Calculated surface energy and mean nearest-neighbour distance of films that contain gallium

We calculated the surface energy and mean nearest-neighbour distance of 11 films that contain gallium with PET-OMAD-S in UPET and list the results below.

| crystal | crystal structure | film | surface energy (J/m²) | mean nearest-neighbour distance (Å) |
|---|---|---|---|---|
| Sc2Ta2GaAs(110) | F222 | 6.8 Å | 1.9 | 2.6857 |
| GaSb(10-10) | wurtzite | 7.6 Å | 0.4 | 2.6056 |
| GaAuAsP(11-20) | R3m | 5.8 Å | 0.5 | 2.3622 |
| Ga3AlAs4(11-20) | R3m | 6.0 Å | 0.7 | 2.4440 |
| GaCuSe2(110) | I-42d | 3.9 Å | 0.4 | 2.3352 |
| GaP(11-20) | R-3m | 7.8 Å | 0.9 | 2.2627 |
| Al2GaP3(100) | I-4m2 | 7.8 Å | 1.0 | 2.3326 |
| AlGa3AsP3(11-20) | R3m | 7.8 Å | 0.8 | 2.3460 |
| Sc3Ga2N5(110) | I4/mmm | 4.4 Å | 1.1 | 2.0925 |
| ScTaGa2Si2(100) | C2 | 4.5 Å | 1.3 | 2.5747 |
| Ga3SbP2(11-20) | P3m1 | 4.0 Å | 0.5 | 2.3477 |

Knowing the mean nearest-neighbour distance of a crystal in this set says little about its surface energy.